Point defects in crystals that contain potassium: calculated defect formation energy, maximum shift of a host atom and outward shift of the neighbours

This table gives the defect formation energy, maximum shift of a host atom and outward shift of the neighbours for 13 point defects in crystals that contain potassium. The values come from calculations with PBEsol, done in VASP.

\begin{tabular}{lrrrrr}
\hline
crystal & crystal structure & defect & defect formation energy (eV) & max. shift of a host atom (Å) & mean outward shift of neighbours (Å) \\
\hline
KCSN & Pbcm & K vacancy, cell of 31 atoms & 3.93 & 0.3 & 0.235 \\
K2OsBr6 & Fm-3m & Os vacancy, cell of 35 atoms & 3.07 & 0.4 & 0.213 \\
KH & rock salt & K vacancy, cell of 31 atoms & 3.13 & 0.2 & 0.192 \\
KLiTa2O6 & Pmm2 & O vacancy (site 3 of 4), cell of 29 atoms & 5.99 & 0.4 & 0.155 \\
K2Se & I4/mmm & K vacancy, +1.5\% biaxial strain in the (001) plane, cell of 23 atoms & 2.81 & 0.2 & 0.129 \\
K3TaNb2O9 & P4mm & O vacancy (site 3 of 6), cell of 29 atoms & 5.93 & 0.1 & 0.079 \\
KCu4Se3 & P4/mmm & K vacancy, cell of 31 atoms & 2.23 & 0.0 & 0.000 \\
KCu4S3 & P4/mmm & K vacancy, cell of 31 atoms & 2.38 & 0.0 & -0.003 \\
KNaMg2As2 & P4mm & K vacancy, cell of 23 atoms & 2.06 & 0.3 & -0.112 \\
K & bcc & K vacancy, cell of 31 atoms & 0.33 & 0.2 & -0.241 \\
KNi2Se2 & I4/mmm & Ni-on-Se antisite, cell of 25 atoms & 3.39 & 0.6 & -0.338 \\
K3TaO8 & I-42m & O vacancy (5-fold site), cell of 23 atoms & 0.07 & 0.6 & -0.615 \\
K4ZnAsP & R3m & Zn vacancy, cell of 27 atoms & 1.59 & 1.8 & -0.996 \\
\hline
\end{tabular}

Crystals with a larger outward shift of the neighbours mostly have a higher defect formation energy as well. There are exceptions. Compare the Os vacancy in K2OsBr6 with the O vacancy in K3TaNb2O9. The outward shift of the neighbours is larger for the Os vacancy in K2OsBr6 (0.213 Å) than for the O vacancy in K3TaNb2O9 (0.079 Å). Still, the defect formation energy of the Os vacancy in K2OsBr6 is lower, at 3.07 eV against 5.93 eV. The defects are neutral. Their energies are for atoms exchanged with the pure elements.